# Crystals of space group Pm that contain selenium: calculated minimum direct gap, volume per atom and effective electron mass

For 14 crystals of space group Pm that contain selenium, the table reports minimum direct gap, volume per atom and effective electron mass as obtained from calculations with r2SCAN+rVV10. These calculations were carried out in VASP.

\begin{tabular}{lrrr}
\hline
crystal & minimum direct gap (eV) & volume per atom (Å³) & electron mass (mₑ) \\
\hline
Ge3SnTeSe3 & 0.801 & 25.939 & 0.49 \\
Ge4TeSe3 & 0.995 & 24.831 & 0.27 \\
Sn4Te2SeS & 0.485 & 29.256 & 0.23 \\
Pb4Bi4Te5Se5 & 0.851 & 31.768 & 0.22 \\
PtSnSe2S2 & 1.331 & 22.328 & 0.45 \\
Ge2Sn2Te3Se & 0.683 & 29.161 & 0.20 \\
Ge8Te3Se4S & 0.829 & 25.154 & 0.26 \\
Ge4TeSeS2 & 0.996 & 23.627 & 0.43 \\
Sn4TeSeS2 & 0.937 & 27.519 & 0.28 \\
Pb4TeSe2S & 0.556 & 30.206 & 0.34 \\
GeSn3Se4 & 1.176 & 26.329 & 0.28 \\
Ge4Se3S & 1.129 & 23.052 & 0.26 \\
W4Te7Se & 0.941 & 25.230 & 0.62 \\
Pb8Te3Se4S & 0.561 & 30.944 & 0.16 \\
\hline
\end{tabular}

The volume per atom ranges from 22.328 Å³ for PtSnSe2S2 to 31.768 Å³ for Pb4Bi4Te5Se5. In most cases, a larger minimum direct gap goes with a smaller volume per atom. A counterexample is found in Pb4Bi4Te5Se5 and Sn4Te2SeS. With 0.851 eV against 0.485 eV, Pb4Bi4Te5Se5 has the larger minimum direct gap. With 31.768 Å³ against 29.256 Å³, its volume per atom is still larger than that of Sn4Te2SeS. The comparison of GeSn3Se4 with Ge4TeSe3 gives a further counterexample. Although GeSn3Se4 has a larger minimum direct gap than Ge4TeSe3 (1.176 eV against 0.995 eV), its volume per atom is larger (26.329 Å³ against 24.831 Å³). Crystals that contain lead number 3 in this table. Their mean volume per atom is 30.973 Å³, compared with 25.675 Å³ for the others.

Whether every crystal listed here can be synthesised is not settled by such calculations. Some are known only from theory.